# Table of point defects in crystals that contain arsenic with maximum gap near the Fermi level and change in volume per atom

Here we collect maximum gap near the Fermi level and change in volume per atom of 14 point defects in crystals that contain arsenic, each value calculated with r2SCAN+rVV10 using the unnamed code.

```
crystal     crystal structure                      defect  max. gap near the Fermi level (eV)  change in volume (%)
InAs                 wurtzite  Zn-doped, cell of 48 atoms                                 0.2                -1.081
ZnSnAs2                 I-42d  Cu-doped, cell of 32 atoms                                 0.2                -0.846
BeSnAs2                 I-42d                      25% In                                 0.9                -0.291
Al2Ga2As3P                R3m  Zn-doped, cell of 32 atoms                                 1.5                -0.162
Ba2MgAs2               Cmc2_1  Rb-doped, cell of 30 atoms                                 1.3                 0.224
Zn2GeSnAs4                I-4  Pb-doped, cell of 40 atoms                                 0.4                 0.500
As2S3                    C2/m                    8.33% Sn                                 0.9                 0.633
Al2AsP                     Pm  Te-doped, cell of 48 atoms                                 1.6                 0.703
GeAs2Te4                 R-3m  Br-doped, cell of 28 atoms                                 0.4                 0.994
Ge2As2Te5               P-3m1                    12.5% Sb                                 0.3                 1.029
ZnGeAs2                 I-42d  Pb-doped, cell of 40 atoms                                 0.5                 1.688
Ga3In4AsP6                 Cm  Sn-doped, cell of 28 atoms                                 0.7                 2.538
Al2GaAsP2               I-4m2                      10% Pb                                 1.1                 2.692
Cu3AsS4                Pmn2_1  Pb-doped, cell of 32 atoms                                 0.5                 4.949
```

- Among these crystals, Pb-doped Cu3AsS4 shows the largest change in volume per atom (4.949 %), while Zn-doped InAs shows the smallest (-1.081 %).
- The change in volume per atom does not follow the maximum gap near the Fermi level in any clear way here.
- For the 3 entries that contain tin, the mean change in volume per atom comes to -0.212 %. The other entries give 1.292 %.